### Crystals that contain palladium: minimum direct gaps

For 7 crystals that contain palladium I computed the minimum direct gaps with mBJ in VASP 6.6.1, and the results are collected in the table below. The geometries used here come from an earlier relaxation with PBEsol. The mean atomic mass in the table is not a calculated result but follows directly from the formula.

| crystal | structure | mean atomic mass (u) | minimum direct gap (eV) |
|---|---|---|---|
| Ca4PdO6 | R-3c | 33.0 | 3.0 |
| ZnPdF6 | R-3 | 35.7 | 3.2 |
| CdPdF6 | R-3 | 41.6 | 3.6 |
| Ca4PdS6 | R-3c | 41.7 | 1.1 |
| Ca4PdSe6 | R-3c | 67.3 | 0.5 |
| Cs4PdPtC4 | P-3m1 | 88.1 | 1.7 |
| LuPdSb | half-Heusler | 134.4 | 1.0 |

Crystals with a higher mean atomic mass tend to have a smaller minimum direct gap, though the trend is not strict. The trend breaks for CdPdF6 relative to Ca4PdO6, where a higher mean atomic mass (41.6 u rather than 33.0 u) comes with a minimum direct gap that is larger, namely 3.6 eV rather than 3.0 eV. CdPdF6 and Ca4PdS6 have nearly the same mean atomic mass (41.6 u and 41.7 u), yet their minimum direct gap differs clearly, at 3.6 eV and 1.1 eV. The minimum direct gap decreases monotonically through Ca4PdO6 3.0 eV, Ca4PdS6 1.1 eV, Ca4PdSe6 0.5 eV, which differ only by one element moving down its group. The minimum direct gap spans from 0.5 eV for Ca4PdSe6 up to 3.6 eV for CdPdF6.